# Results for point defects in crystals that contain oxygen: defect formation energy and gap between filled and empty levels

Calculated values of defect formation energy and gap between filled and empty levels follow for 15 point defects in crystals that contain oxygen. Method: PBE+D3(BJ). Program: Quantum ESPRESSO 7.5.

| crystal | crystal structure | defect | defect formation energy (eV) | gap between filled and empty levels (eV) |
|---|---|---|---|---|
| ZnO | rock salt | H interstitial, cell of 33 atoms | 2.0 | 0.00 |
| Ge2CO2 | I-4m2 | Ge-on-C antisite, cell of 25 atoms | 3.0 | 0.39 |
| MgZn2Sn3O6 | Pm | Sn vacancy (site 3 of 3), cell of 23 atoms | 1.9 | 0.59 |
| SbPO4 | P2_1/m | O vacancy (site 3 of 3), cell of 23 atoms | 3.9 | 3.17 |
| CdH2O2 | P-3m1 | O interstitial, −1.6% biaxial strain in the (0001) plane, cell of 46 atoms | 1.1 | 1.51 |
| ZnI2O6 | P3 | Li interstitial, cell of 28 atoms | -1.8 | 0.00 |
| LiInO2 | P4/nmm | In-on-Li antisite, +1.5% biaxial strain in the (001) plane, cell of 32 atoms | 3.1 | 0.00 |
| MgPbO2 | P4mm | Pb vacancy, cell of 31 atoms | 2.8 | 0.77 |
| SbOF | Pnma | F vacancy, cell of 23 atoms | 4.4 | 0.69 |
| LaIO | P4/nmm | La vacancy, cell of 23 atoms | 11.6 | 0.00 |
| Si3As2O9 | P6_3/m | O vacancy (next to 1 As and 1 Si), cell of 27 atoms | 4.1 | 3.58 |
| HgO | Pnma | Hg vacancy, cell of 31 atoms | 2.3 | 0.48 |
| AlHO2 | Cmc2_1 | O vacancy (4-fold site), +0.8% biaxial strain in the (010) plane, cell of 31 atoms | 6.9 | 3.46 |
| Mg3H4O5 | P-3m1 | H vacancy (site 1 of 2), cell of 47 atoms | 2.8 | 0.04 |
| Hg2GeO4 | Fddd | Hg-on-Ge antisite, cell of 28 atoms | 6.8 | 0.10 |

The defect formation energy does not follow the gap between filled and empty levels in any clear way in this set. Grouped by whether they contain zinc: mean defect formation energy is 0.7 eV for the 3 that do and 4.4 eV for those that do not.

Defects are taken as neutral, and atoms are exchanged with the pure elements in the energies given.